Formation energy, lattice parameter a and density of crystals of space group Pmc2_1

For 8 crystals of space group Pmc2_1, the formation energy, lattice parameter a and density given below were obtained from LDA calculations performed in the unnamed plane-wave code.

```
crystal    formation energy (eV/atom)  a (Å)  density (g/cm³)
BaSrHf2O6                      −3.695   4.12              8.3
Pt2SiGe                        −0.610   3.64             13.3
NiPtGe2                        −0.446   3.53             11.6
TaNbO5                         −2.930   3.52              5.0
NiPdGe2                        −0.440   3.46              9.1
NiPtSi2                        −0.674   3.42              9.9
CoNiGe2                        −0.378   3.34              8.7
NiRuGe2                        −0.341   3.11              9.4
```

A larger lattice parameter a generally goes with a lower formation energy in this set. Pt2SiGe and TaNbO5 depart from this tendency. Pt2SiGe has the larger lattice parameter a (3.64 Å against 3.52 Å), yet its formation energy (−0.610 eV/atom) is higher than that of TaNbO5 (−2.930 eV/atom). The lattice parameter a of BaSrHf2O6, 4.12 Å, is the largest lattice parameter a in the set. At the other end lies NiRuGe2, with 3.11 Å.

Densities from LDA tend to be slightly too high, because the calculated volumes are usually slightly smaller than measured.